The table below lists the minimum optical phonon frequency, maximum zone-centre phonon frequency without LO shift and mean nearest-neighbour distance of 8 crystals of three elements, all calculated with RPBE in GPAW.

```
crystal                min. optical phonon at Γ (cm⁻¹)  max. phonon at Γ, no LO shift (cm⁻¹)  mean nearest-neighbour distance (Å)
SrAuAs (P6_3/mmc)                                   45                                142.19                                2.907
SiGeSn2 (P-4m2)                                     61                                311.84                                2.673
GaAlSb2 (P-4m2)                                     61                                310.04                                2.717
Ga2AsP (R3m)                                        69                                336.08                                2.447
Al2SbAs (P-4m2)                                     82                                343.89                                2.579
GaAlP2 (P3m1)                                       93                                416.20                                2.407
Al2AsP (P-4m2)                                     124                                396.53                                2.436
ScAuSn (half-Heusler)                              141                                189.51                                2.841
```

Looking down the columns, crystals with a larger mean nearest-neighbour distance usually show a lower maximum zone-centre phonon frequency without LO shift. Al2SbAs and Ga2AsP go against the trend. The mean nearest-neighbour distance is larger for Al2SbAs (2.579 Å versus 2.447 Å), but the maximum zone-centre phonon frequency without LO shift of Al2SbAs (343.89 cm⁻¹) is higher than that of Ga2AsP (336.08 cm⁻¹). The mean maximum zone-centre phonon frequency without LO shift is 382.94 cm⁻¹ for the 3 crystals that contain phosphorus and 259.49 cm⁻¹ for all the others.